Calculations with MACE-MPA-0 in MACE yielded the elastic constant C44, shear modulus, elastic constant C13 and transverse speed of sound of 17 crystals of two elements, which are listed below.

| crystal | structure | C44 (GPa) | shear modulus (GPa) | C13 (GPa) | transverse speed of sound (km/s) |
|---|---|---|---|---|---|
| CaGe2 | R-3m | 37.3 | 32.6 | 37.75 | 2.7 |
| PdPt3 | R-3m | 43.9 | 56.0 | 171.08 | 1.7 |
| PdS | P4_2/m | 25.9 | 31.2 | 88.18 | 2.2 |
| CrC | WC type | 101.9 | 125.5 | 164.09 | 4.4 |
| VS | I4_1md | 83.1 | 89.4 | 94.54 | 4.1 |
| NbSe | NiAs type | 128.0 | 85.0 | 134.66 | 3.2 |
| NbO2 | rutile | 69.7 | 72.6 | 190.90 | 3.6 |
| Th2Zn17 | R-3m | 47.1 | 48.5 | 55.05 | 2.4 |
| Ni5Sn | R32 | 52.6 | 61.9 | 104.81 | 2.6 |
| SmGd | NiAs type | 22.3 | 23.9 | 18.01 | 1.8 |
| Cu2Ir | I4/mmm | 98.5 | 52.3 | 152.14 | 2.0 |
| InAg5 | P-62m | 21.2 | 22.3 | 47.60 | 1.5 |
| Al2Ru | I4/mmm | 144.7 | 113.5 | 113.15 | 4.3 |
| FePd | NiAs type | 53.2 | 62.7 | 93.57 | 2.6 |
| SrO2 | I4/mmm | 33.2 | 40.4 | 48.72 | 3.0 |
| CoCu | R-3m | 61.9 | 77.0 | 84.36 | 2.9 |
| Si9Sn | R3m | 33.7 | 39.5 | 44.72 | 3.7 |

- In general, a higher shear modulus is accompanied by a higher transverse speed of sound.
- One departure from the trend involves FePd and Si9Sn: FePd has the higher shear modulus of the two (62.7 GPa versus 39.5 GPa) but the lower transverse speed of sound (2.6 km/s versus 3.7 km/s).
- A further exception is found for PdPt3 and CaGe2. Although PdPt3 has the higher shear modulus (56.0 GPa against 32.6 GPa), its transverse speed of sound is lower than that of CaGe2 (1.7 km/s against 2.7 km/s).
- Averaged over the 3 crystals that contain palladium, the transverse speed of sound is 2.2 km/s, and over the others 3.0 km/s.